Here we compare 9 films that contain silicon by their ionisation energy, electron affinity and band gap. The values are not measured but calculated, with r2SCAN in VASP. The crystal structures had been relaxed beforehand with another method, PBE.

```
crystal        crystal structure                    film  ionisation energy (eV)  electron affinity (eV)  band gap (eV)
Si3Sn(11-20)                P3m1        12.2 Å, H-capped                   4.551                   3.486            1.1
SiGe(110)            zinc blende         9.9 Å, H-capped                   4.697                   3.345            1.4
MgSiN2(11-20)               P3m1                   9.3 Å                   4.890                   2.787            2.1
MgSiSb2(010)              Pna2_1                  13.5 Å                   5.108                   4.138            1.0
SiC(110)             zinc blende        15.5 Å, H-capped                   5.255                   3.198            2.1
Si2CN4(100)                 Aea2                  13.8 Å                   6.840                   2.613            4.2
SiGeO4(001)                 P2/c                   4.7 Å                   8.326                   4.053            4.3
SiO2(110)                      –  12 Å, O at the surface                   8.447                   4.162            4.3
K2SiF6(110)                Fm-3m                   8.8 Å                   8.789                   1.077            7.7
```

No crystal in the table exceeds K2SiF6(110) in ionisation energy, which reaches 8.789 eV there, and none falls below Si3Sn(11-20), at 4.551 eV. Crystals with a higher ionisation energy mostly have a larger band gap as well. The tendency has exceptions. One is MgSiSb2(010), which has a higher ionisation energy than SiGe(110) (5.108 eV against 4.697 eV) but a band gap of 1.0 eV, smaller than the 1.4 eV of SiGe(110).